For this exercise we take 11 crystals of space group Amm2 that contain carbon and tabulate their product of resistivity and mean free path, volume per atom and density of states near the Fermi level, values that were calculated with PBEsol using the unnamed plane-wave code.

```
crystal   resistivity × mean free path (×10⁻¹⁶ Ω m²)  volume per atom (Å³)  DOS within 0.2 eV of the Fermi level (states/eV per atom)
V3CN2                                         16.916                   9.2                                                      0.288
VW2CN2                                        11.937                   9.6                                                      0.346
TaW2CN2                                       13.076                  10.3                                                      0.332
NbW2CN2                                       12.762                  10.4                                                      0.336
Ta2VCN2                                       20.453                  10.9                                                      0.206
Ta2MoCN2                                      21.834                  11.2                                                      0.177
LuNiC2                                        20.561                  11.2                                                      0.269
Ta2NbCN2                                      19.187                  11.4                                                      0.230
Ta3CN2                                        19.562                  11.5                                                      0.222
YNiC2                                         20.715                  11.8                                                      0.312
LaNiC2                                        15.585                  13.5                                                      0.513
```

If we order the crystals by density of states near the Fermi level, the product of resistivity and mean free path mostly decreases along the list, so a higher density of states near the Fermi level tends to come with a smaller product of resistivity and mean free path. One exception is YNiC2 compared with Ta2NbCN2. Its density of states near the Fermi level of 0.312 states/eV per atom exceeds the 0.230 states/eV per atom of Ta2NbCN2, while its product of resistivity and mean free path of 20.715 ×10⁻¹⁶ Ω m² is larger than the 19.187 ×10⁻¹⁶ Ω m² of Ta2NbCN2. We find another departure from the pattern in LuNiC2 and Ta3CN2. With 0.269 states/eV per atom, the density of states near the Fermi level of LuNiC2 is higher than the 0.222 states/eV per atom of Ta3CN2, and yet the product of resistivity and mean free path of LuNiC2, 20.561 ×10⁻¹⁶ Ω m², is larger than that of Ta3CN2, 19.562 ×10⁻¹⁶ Ω m². Along VW2CN2 0.346 states/eV per atom, NbW2CN2 0.336 states/eV per atom, TaW2CN2 0.332 states/eV per atom, where only one element is exchanged for its heavier neighbour in the same group, the density of states near the Fermi level goes down each time. Taking the 5 crystals that contain tantalum as one group, we find a mean density of states near the Fermi level of 0.233 states/eV per atom, and for all other crystals 0.344 states/eV per atom. The density of states near the Fermi level ranges from 0.177 states/eV per atom for Ta2MoCN2 up to 0.513 states/eV per atom for LaNiC2.